This table holds calculated values of the change in volume per atom and distance to the site's neighbours for 8 point defects in crystals that contain tungsten. All calculations used SevenNet-l3i5+D3(BJ) and were run in SevenNet.

| crystal | crystal structure | defect | change in volume (%) | mean distance to neighbours (Å) |
|---|---|---|---|---|
| WMoS4 | R3m | Cr-doped, cell of 24 atoms | -1.0 | 2.3250 |
| WMoSe4 | P-6m2 | P-doped, cell of 24 atoms | -0.7 | 2.4219 |
| WSe2 | P6_3/mmc | P-doped, cell of 24 atoms | -0.5 | 2.4226 |
| W3MoS8 | P-6m2 | V-doped, cell of 48 atoms | -0.2 | 2.3516 |
| WSeS | P3m1 | 8.33% As | -0.1 | 2.5201 |
| WMoTeSe3 | P3m1 | Br-doped, cell of 24 atoms | 0.6 | 2.6044 |
| W2Se3S | P3m1 | Br-doped, cell of 24 atoms | 0.9 | 2.5827 |
| WTeSe | P3m1 | 25% Bi | 1.2 | 2.8550 |

As a rule, the change in volume per atom tends to be larger where the distance to the site's neighbours is larger. An example that does not fit is P-doped WMoSe4, whose distance to the site's neighbours (2.4219 Å) is larger than that of V-doped W3MoS8 (2.3516 Å), although its change in volume per atom (-0.7 %) is smaller than that of V-doped W3MoS8 (-0.2 %). Of all entries, WTeSe with 25% Bi has the largest distance to the site's neighbours (2.8550 Å), while Cr-doped WMoS4 has the smallest (2.3250 Å). The 4 crystals that contain molybdenum have a mean distance to the site's neighbours of 2.4257 Å, the others one of 2.5951 Å.